Calculated band gaps for crystals of space group P2_1

What follows is a table of band gaps for 8 crystals of space group P2_1, computed with LDA in GPAW. For the crystal structures, a relaxation with another method, rev-vdW-DF2, was done first. I should add that the mean atomic mass was not calculated in the runs. You get it from the formula alone.

```
crystal    mean atomic mass (u)  band gap (eV)
Pd2Se3S                   80.30           0.00
PdPtTeSe3                111.00           0.00
GaAsP2Te6                 97.22           0.17
PdPtSe3S                  95.08           0.19
GaAsP2Se6                 68.04           0.54
Ge4Se3S                   69.94           0.70
GaAsP2S6                  39.90           0.81
GeSn3O4                   61.59           1.38
```

- Take GaAsP2S6 0.81 eV, GaAsP2Se6 0.54 eV, GaAsP2Te6 0.17 eV. Only one element is replaced each time, by the next one down the same group, and the band gap goes down at each step.
- The mean atomic mass and the band gap mostly move in opposite directions here, with a higher mean atomic mass usually meaning a smaller band gap.
- An example that does not fit is GaAsP2Te6, whose mean atomic mass of 97.22 u is higher than the 80.30 u of Pd2Se3S, while its band gap, at 0.17 eV, is larger than the 0.00 eV of Pd2Se3S.

Band gaps calculated with LDA are usually smaller than measured ones.